The volume per atom and density reported here for 10 crystals of space group P2_1/m are calculated values. I obtained them with LDA, as implemented in SIESTA 5.4.2, and list them in the table. I obtained the mean atomic mass from the chemical formula alone, not from the calculations.

\begin{tabular}{lrrr}
\hline
crystal & mean atomic mass (u) & volume per atom (Å³) & density (g/cm³) \\
\hline
NiPdSi2 & 55.3 & 13.0 & 7.08 \\
MgSb2 & 89.3 & 25.7 & 5.77 \\
ZrHfSe4 & 97.6 & 23.6 & 6.87 \\
TiMoTe4 & 109.0 & 25.0 & 7.26 \\
CoNi3Si2 & 48.5 & 10.3 & 7.82 \\
MoSnS4 & 57.1 & 19.2 & 4.94 \\
PdPtSi2 & 89.4 & 14.6 & 10.19 \\
ZrPtSe4 & 100.4 & 22.4 & 7.45 \\
TaVO5 & 44.6 & 12.5 & 5.94 \\
TiSnSe4 & 80.4 & 23.2 & 5.75 \\
\hline
\end{tabular}

I find the largest volume per atom for MgSb2 (25.7 Å³) and the smallest volume per atom for CoNi3Si2 (10.3 Å³). Crystals with a higher mean atomic mass tend to have a larger volume per atom as well, although the trend is not strict. I find a departure from this tendency in ZrPtSe4 and MgSb2. The mean atomic mass is 100.4 u for ZrPtSe4 and 89.3 u for MgSb2, so it is higher for ZrPtSe4, yet the volume per atom of ZrPtSe4, 22.4 Å³, is smaller than the 25.7 Å³ of MgSb2.